This table covers 20 crystals of space group P-4m2 that contain oxygen. Its columns give the band gap and elastic constant C12. The numbers come from PBEsol calculations run in VASP 6.6.1. Band gaps from PBEsol are usually on the small side. Measurements tend to give larger values.

| crystal | band gap (eV) | C12 (GPa) |
|---|---|---|
| ZrHfO4 | 4.22 | 234.4 |
| Zr3HfO8 | 4.07 | 229.1 |
| ZrHfSn2O8 | 3.21 | 94.1 |
| ZrHfGe2O8 | 3.05 | 101.7 |
| La2O3 | 2.17 | 76.3 |
| Y2O3 | 1.61 | 109.3 |
| CaCdO2 | 1.33 | 76.2 |
| Lu2O3 | 1.06 | 125.0 |
| MgCdO2 | 1.00 | 64.4 |
| Al2CO | 0.92 | 79.5 |
| Na3Ag3I2O2 | 0.44 | 34.6 |
| Zn3CdO4 | 0.17 | 82.7 |
| ZrNbO4 | 0.00 | 221.6 |
| CdCuO2 | 0.00 | 213.1 |
| TlCuO2 | 0.00 | 100.2 |
| ZnCdO2 | 0.00 | 78.5 |
| MgCuO2 | 0.00 | 187.8 |
| Cd2SeO | 0.00 | 75.4 |
| HfNbO4 | 0.00 | 233.3 |
| CdCoO2 | 0.00 | 115.6 |

Let us start with the elastic constant C12. ZrHfO4 has the highest elastic constant C12 in the table, at 234.4 GPa. Na3Ag3I2O2 has the lowest, at 34.6 GPa. Next, compare the elastic constant C12 with the band gap. In this table, the two show no clear relation. Let us compare averages. The 5 crystals that contain hafnium have a mean elastic constant C12 of 178.5 GPa. The rest have a mean elastic constant C12 of 109.3 GPa.